For 9 crystals that contain aluminium we compute the band gaps with PBE+D2, using Quantum ESPRESSO, and collect the results in the table below. A relaxation with r2SCAN precedes these calculations and fixes the crystal structures. The calculations do not produce the mean atomic mass. We obtain it from the formula.

| crystal | structure | band gap (eV) | mean atomic mass (u) |
|---|---|---|---|
| Al2InN3 | Cmc2_1 | 1.576 | 35 |
| Al3AsPN | P3m1 | 0.000 | 33 |
| Al2BN3 | P6_3mc | 4.419 | 18 |
| Al7BN8 | P3m1 | 3.903 | 19 |
| AlBN2 | Pmc2_1 | 4.197 | 16 |
| AlB3N4 | P6_3mc | 5.066 | 14 |
| YAlO3 | R32 | 4.208 | 33 |
| AlN | wurtzite | 4.252 | 20 |
| ScAl2GaP4 | P4/mmm | 0.000 | 37 |

For YAlO3 the band gap is 4.208 eV, for AlN it is 4.252 eV, almost the same. The mean atomic mass, in contrast, differs clearly: 33 u and 20 u. On the whole, the mean atomic mass falls as the band gap rises, although the trend admits exceptions. YAlO3 and Al7BN8 depart from the trend. With a band gap of 4.208 eV, YAlO3 exceeds Al7BN8 (3.903 eV), yet the mean atomic mass of YAlO3, 33 u, is higher than that of Al7BN8, 19 u. The mean band gap is 4.396 eV among the 4 crystals that contain boron and 2.007 eV among the others.